## Computed values for crystals that contain iron: net spin moments per atom

The following table contains the net spin moments per atom of 16 crystals that contain iron. None of the values are measured. They were obtained from calculations with LDA in CP2K 2026.2. All structures had first been relaxed using r2SCAN, and these calculations start from the relaxed geometries. While the other quantities were calculated, the mean atomic mass is obtained simply from the formula.

```
crystal	mean atomic mass (u)	net moment per atom (μB)
ZrFe6Ge4 (R-3m)	65.2	1.323
BiFeO3 (R3c)	62.6	0.000
TiFePbBiO6 (Imm2)	61.6	0.500
LaFe2BiO6 (R-3)	55.6	0.997
Fe2SiGe (P2_1)	53.1	0.507
Al3Fe4 (I4/mmm)	43.5	1.234
Fe3NiB2 (Cmcm)	41.3	1.040
FeSbO2F2 (C2/c)	41.3	0.000
GeFe2O4 (spinel)	35.5	1.143
NaY2FeO6 (R-3)	35.3	0.300
Cr2FeO4 (spinel)	32.0	0.000
Ca2FeClO3 (P4/nmm)	31.3	0.625
FeOF (Pmn2_1)	30.3	0.000
FeF3 (R-3c)	28.2	1.249
Fe2PO5 (I4_1/amd)	27.8	0.000
FeHO2 (Cmcm)	22.2	1.135
```

The mean atomic mass does not follow the net spin moment per atom in any evident way here.

A calculation of this kind does not reveal whether a crystal can be made. Some of the crystals considered here exist only on paper.